## Transverse speed of sound and volume per atom of crystals of space group P2/m

Take 16 crystals of space group P2/m. Their transverse speed of sound and volume per atom, as listed below, were obtained from SevenNet-l3i5 calculations in SevenNet.

| crystal | transverse speed of sound (km/s) | volume per atom (Å³) |
|---|---|---|
| CoCuAu2Sn4 | 1.432 | 20.7 |
| FeCo2Pd | 2.789 | 12.6 |
| Al4Co3Ni2Ru3 | 3.014 | 12.3 |
| CsLuSeS | 1.982 | 30.1 |
| FeRuS4 | 3.463 | 14.5 |
| GaInAg2O4 | 2.188 | 14.0 |
| MnCoNi2 | 3.169 | 11.1 |
| Cd4SiSnO8 | 2.551 | 12.3 |
| Al7Co3Ni2Pt2 | 2.208 | 12.7 |
| YSc2AlN4 | 4.688 | 11.8 |
| Ni2PtSi4Ge | 2.416 | 14.6 |
| HfGeSn2O8 | 3.591 | 11.9 |
| LiScTaS4 | 2.252 | 19.4 |
| Sc2AlGa3N6 | 4.151 | 10.2 |
| AlGaCu2O4 | 3.348 | 10.8 |
| MgSnPb4S6 | 1.984 | 25.2 |

Put the transverse speed of sound next to the volume per atom. Where the transverse speed of sound is higher, the volume per atom is mostly smaller. FeRuS4 and Cd4SiSnO8 break the pattern. The transverse speed of sound of FeRuS4 is higher: 3.463 km/s against 2.551 km/s. But its volume per atom is larger: 14.5 Å³ against 12.3 Å³. Group the crystals. The 4 that contain sulfur have a mean volume per atom of 22.3 Å³. The remaining ones have a mean of 12.9 Å³. In the table, CsLuSeS has the largest volume per atom. That value is 30.1 Å³. At the other end sits Sc2AlGa3N6, with 10.2 Å³.